The table below lists the formation energy and volume per atom of 17 crystals that contain indium, calculated with PBE in the unnamed plane-wave code. Densities calculated with PBE are usually slightly too low, because its volumes are slightly larger than measured.

```
crystal              formation energy (eV/atom)  volume per atom (Å³)
La2Ga5In5Pt (I-4m2)                     −0.3781                 24.44
MgIn5 (P-62m)                           −0.0109                 26.48
In4Au6SnBi (C2/m)                       −0.0757                 23.46
In6SbAs3P2 (Cm)                         −0.1969                 29.55
AlGaIn3Sb3N2 (Cm)                        0.0288                 23.89
InSb (Cmcm)                             −0.0058                 29.34
GaInAs2 (C2/m)                          −0.0234                 21.65
AlGa2In2As5 (R3m)                       −0.3060                 25.97
GaIn2N3 (Cmc2_1)                        −0.0338                 14.51
Al3GaIn2P6 (Cm)                         −0.4527                 22.58
Al5Ga4In3As12 (P1)                      −0.3592                 24.94
GaIn2P3 (Imm2)                          −0.2921                 24.47
AlInBiAs (Pm)                           −0.1030                 31.12
AlGaInTe2S2 (Pm)                        −0.3984                 28.31
KIn2AgTe4 (I-4)                         −0.4186                 39.86
YGa9In2N12 (P1)                         −0.3719                 12.94
In2GeTe2S2 (Imm2)                       −0.2068                 29.82
```

Of the crystals in the table, AlGaIn3Sb3N2 had the highest formation energy (0.0288 eV/atom) and Al3GaIn2P6 the lowest formation energy (−0.4527 eV/atom). The formation energy did not follow the volume per atom in any clear way here. With almost equal volumes per atom (26.48 Å³ and 25.97 Å³), MgIn5 and AlGa2In2As5 still came out with clearly different formation energies, −0.0109 eV/atom and −0.3060 eV/atom. For the 3 crystals that contain antimony, the mean formation energy came to −0.0580 eV/atom, compared with −0.2450 eV/atom for the others.